Results for crystals of space group I-4m2: mean nearest-neighbour distance and density

Using VASP 6.6.1 at the LAK level, we calculated the mean nearest-neighbour distance and density of 19 crystals of space group I-4m2. The results are tabulated below. Note on the mean atomic mass: it follows from the composition and is not an output of the calculations.

```
crystal    mean nearest-neighbour distance (Å)  density (g/cm³)  mean atomic mass (u)
MnAuSb                                  2.8264             8.93                   125
In5Sb3P2                                2.7437             5.05                   100
In5As4P                                 2.6623             5.13                    90
In5AsP4                                 2.6014             4.70                    77
Y2CuPSe2                                2.6379             4.07                    72
Ga5As4P                                 2.4679             4.84                    68
ZrHfS4                                  2.5392             4.44                    66
Al2InAs3                                2.5217             4.27                    66
Al5Sb3As2                               2.5971             3.89                    65
Ga5As2P3                                2.4198             4.44                    59
ZrHfO4                                  2.0715             6.44                    56
Ga4InP5                                 2.4139             4.13                    55
Hf2SiGeO8                               1.7589             7.19                    49
Al5As4P                                 2.4554             3.37                    47
YTaGe2O8                                1.8262             6.20                    45
Y2AsPS8                                 2.2222             3.02                    45
HfSi2SnO8                               1.7062             6.20                    40
HfSi2GeO8                               1.6921             5.94                    36
NbAlO4                                  1.9330             4.30                    31
```

Of the crystals listed, MnAuSb has the largest mean nearest-neighbour distance (2.8264 Å) and HfSi2GeO8 the smallest (1.6921 Å). As a rule, though not in every case, the mean nearest-neighbour distance is larger where the mean atomic mass is higher. The tendency does not hold for Ga5As4P and Al5Sb3As2. The mean atomic mass is 68 u for Ga5As4P and 65 u for Al5Sb3As2, while the mean nearest-neighbour distance is 2.4679 Å and 2.5971 Å respectively, so the mean nearest-neighbour distance of Ga5As4P is smaller. Along Al5As4P 2.4554 Å, Ga5As4P 2.4679 Å, In5As4P 2.6623 Å, one element moves down its group and the mean nearest-neighbour distance grows at each step.